### Calculated mean nearest-neighbour distance and minimum direct gap for sheets that contain chlorine

The table lists the mean nearest-neighbour distance and minimum direct gap of 9 sheets that contain chlorine. All values were calculated with PBE+D3(BJ) in CP2K.

```
crystal          form  mean nearest-neighbour distance (Å)  minimum direct gap (eV)
CaMgCl4  single layer                                 2.59                     5.52
CaZnCl4  single layer                                 2.54                     4.33
CaCdCl4  single layer                                 2.68                     4.20
MgCdCl4  single layer                                 2.57                     4.18
LiInCl4  single layer                                 2.52                     3.44
LiGaCl4  single layer                                 2.39                     3.35
CaHgCl4  single layer                                 2.73                     2.65
CdGeCl6  single layer                                 2.38                     2.46
BiTeCl       2 layers                                 2.99                     1.05
```

The largest minimum direct gap belongs to CaMgCl4 (5.52 eV). The smallest minimum direct gap belongs to BiTeCl (1.05 eV). In this table, the minimum direct gap says little about the mean nearest-neighbour distance. Of the crystals listed, 4 contain calcium. On average their minimum direct gap is 4.17 eV. The other crystals average 2.90 eV.